## A table of crystals that contain silver with band gap and effective electron mass

We ran GLLB-SC in GPAW on 15 crystals that contain silver. What came out is the band gap and effective electron mass you see in the table. Before these runs, the structures had already been relaxed, using PBE. The mean atomic mass isn't a calculated result. It follows straight from the formula.

| crystal | structure | band gap (eV) | mean atomic mass (u) | electron mass (mₑ) |
|---|---|---|---|---|
| Na4AgCl5 | Immm | 5.2 | 38 | 0.6 |
| LiNb2AgO6 | R3 | 4.8 | 40 | 2.0 |
| K2AlAgCl6 | Fm-3m | 4.4 | 43 | 0.4 |
| AgNbO3 | R-3 | 4.4 | 50 | 1.1 |
| AgAuF4 | I4/mcm | 2.4 | 63 | 2.4 |
| Ag5PS4Cl2 | Amm2 | 2.6 | 64 | 0.2 |
| YAgS2 | R-3m | 3.9 | 65 | 0.9 |
| Cs2YAgCl6 | Fm-3m | 6.4 | 68 | 0.5 |
| AgCl | rock salt | 2.4 | 72 | 0.3 |
| BaAg2SnS4 | I222 | 1.5 | 75 | 0.4 |
| CsAg3O2 | P-3m1 | 2.9 | 81 | 1.3 |
| AgBr | rock salt | 1.9 | 94 | 0.2 |
| K2AgBi | Cmcm | 2.0 | 99 | 0.2 |
| Ag6BiSbSe6 | R3 | 1.5 | 104 | 0.4 |
| AgI | rock salt | 1.3 | 117 | 0.3 |

Which crystal has the largest band gap? That's Cs2YAgCl6, at 6.4 eV. The smallest belongs to AgI, at 1.3 eV. Now compare the mean atomic mass with the band gap. A higher mean atomic mass mostly comes with a smaller band gap. The trend isn't perfect. Compare Cs2YAgCl6 with K2AlAgCl6. Mean atomic mass: 68 u and 43 u. Band gap: 6.4 eV and 4.4 eV. So Cs2YAgCl6 has the higher mean atomic mass, but its band gap is larger. Another exception is CsAg3O2 and AgAuF4. Of the two, CsAg3O2 has the higher mean atomic mass, 81 u to 63 u. Yet the band gap of CsAg3O2 is larger, 2.9 eV to 2.4 eV. There are 5 crystals here that contain chlorine. On average their band gap is 4.2 eV, against 2.7 eV for the remaining ones. In the series AgCl 2.4 eV, AgBr 1.9 eV, AgI 1.3 eV, only one element changes, going down the group. And the band gap drops every step of the way.

A caveat. Not all of these crystals may be makeable. This kind of calculation does not say. Some are known only on paper.